Crystals of space group Pmmm compared by Young's modulus, Debye temperature, minimum optical phonon frequency and volume per atom

For 16 crystals of space group Pmmm we calculated Young's modulus, Debye temperature, minimum optical phonon frequency and volume per atom with PET-OMat-S, using UPET, and collected the results in the table.

```
crystal	Young's modulus (GPa)	elastic Debye temperature (K)	min. optical phonon at Γ (cm⁻¹)	volume per atom (Å³)
Co2NiPd	211	419	117	12.110
ScCoH2	65	355	-44	9.370
Co3Ni2Ru	243	463	93	11.389
AlCuIr	152	322	83	16.519
TiTaAlRu	166	342	122	15.601
CsGeI2Cl	22	141	-180	39.259
CuAgAuSn	43	150	40	17.875
CsPbI2Cl	11	88	-32	45.747
Ta2Al3Ru3	152	317	29	15.172
Zr5TiN6	330	632	117	11.760
TiAlCoPt	178	363	72	13.985
InCuAgPt	95	223	69	16.530
CsSnI2Cl	14	108	-90	44.078
TaCoCuIr	282	373	115	13.604
ZrTiTa2Si4	132	330	-57	16.155
TiTaO4	244	536	-136	11.470
```

For the Debye temperature, the two ends of the table are CsPbI2Cl at 88 K and Zr5TiN6 at 632 K. There is a tendency for the Debye temperature to be higher in crystals whose Young's modulus is higher. The tendency does not hold for Ta2Al3Ru3 and ScCoH2. The Young's modulus of Ta2Al3Ru3 is higher, at 152 GPa against 65 GPa, but its Debye temperature is lower: 317 K against 355 K. Averaged over the 3 crystals that contain chlorine, the Debye temperature is 112 K, against 371 K for the rest. The Debye temperature drops steadily along CsGeI2Cl 141 K, CsSnI2Cl 108 K, CsPbI2Cl 88 K, where a single element is replaced by the next one down its group. Negative values in the phonon table should be read as imaginary frequencies. If one appears, the structure as set up here is not stable.